## A table of elastic constant C44, volume per atom and elastic constant C11 for crystals that contain zinc

This table gathers calculated values of elastic constant C44, volume per atom and elastic constant C11 for 10 crystals that contain zinc. The calculations used PET-MAD-S 1.6 and were run in UPET. The mean atomic mass is not a calculated result but follows directly from the formula.

| crystal | structure | C44 (GPa) | mean atomic mass (u) | volume per atom (Å³) | C11 (GPa) |
|---|---|---|---|---|---|
| Zn4Te3Se | R3m | 23 | 90 | 27.1 | 87.73 |
| Mg2ZnTl | F-43m | 0 | 80 | 21.4 | 21.88 |
| Zn2Ge | antifluorite | 32 | 68 | 17.8 | 91.41 |
| ZnSiO3 | R3c | 128 | 28 | 8.4 | 525.53 |
| ZnHgSeS | P3m1 | 17 | 94 | 24.3 | 82.66 |
| ZnCd2N2 | I4/mmm | 27 | 64 | 14.4 | 198.48 |
| ZnPb2TeSe2 | I4/mmm | 6 | 128 | 27.7 | 73.89 |
| Sr2ZnP2 | I4/mmm | 5 | 61 | 29.5 | 79.94 |
| CaHfZnIr | F-43m | 20 | 119 | 18.8 | 155.77 |
| MgZn2Te2Se | P3m1 | 19 | 82 | 28.1 | 75.27 |

At the two ends of the elastic constant C11 range sit ZnSiO3, with 525.53 GPa, and Mg2ZnTl, with 21.88 GPa. The elastic constant C11 and the elastic constant C44 broadly rise together: where the elastic constant C11 is higher, the elastic constant C44 is mostly higher. An exception appears for ZnHgSeS and MgZn2Te2Se, where ZnHgSeS has the higher elastic constant C11 (82.66 GPa against 75.27 GPa) but a lower elastic constant C44 (17 GPa against 19 GPa). Not all of these crystals are known to be makeable, since calculations of this kind cannot show that, and some exist only on paper.